## Data brief on crystals of two elements: Young's modulus and bulk modulus

For 8 crystals of two elements, I give the Young's modulus and bulk modulus below. These are calculated values, obtained with vdW-DF3-opt1 as implemented in Quantum ESPRESSO.

| crystal | Young's modulus (GPa) | bulk modulus (GPa) |
|---|---|---|
| TaPd (R-3m) | 193.43 | 212 |
| TiTe2 (P6_3/mmc) | 35.87 | 36 |
| TaV2 (cubic Laves) | 109.02 | 211 |
| GaCu7 (Fm-3m) | 159.73 | 161 |
| LaS (rock salt) | 109.76 | 89 |
| TaPd (P4/nmm) | 174.75 | 223 |
| TiTe2 (CdI2 type) | 59.80 | 38 |
| YS (rock salt) | 121.59 | 103 |

Of all entries, TaPd (P4/nmm) shows the highest bulk modulus, 223 GPa. At the other end is TiTe2 (P6_3/mmc), with 36 GPa. On the whole, the Young's modulus follows the bulk modulus: a higher bulk modulus mostly comes with a higher Young's modulus.

TaV2 and YS do not fit the tendency. With 211 GPa against 103 GPa, TaV2 has the higher bulk modulus, while its Young's modulus of 109.02 GPa is lower than the 121.59 GPa of YS. TaPd (R-3m) and TaV2 have nearly the same bulk modulus (212 GPa and 211 GPa), but clearly different Young's moduli: 193.43 GPa and 109.02 GPa. For the 3 entries that contain tantalum, the mean bulk modulus comes to 215 GPa. For the others it is 85 GPa.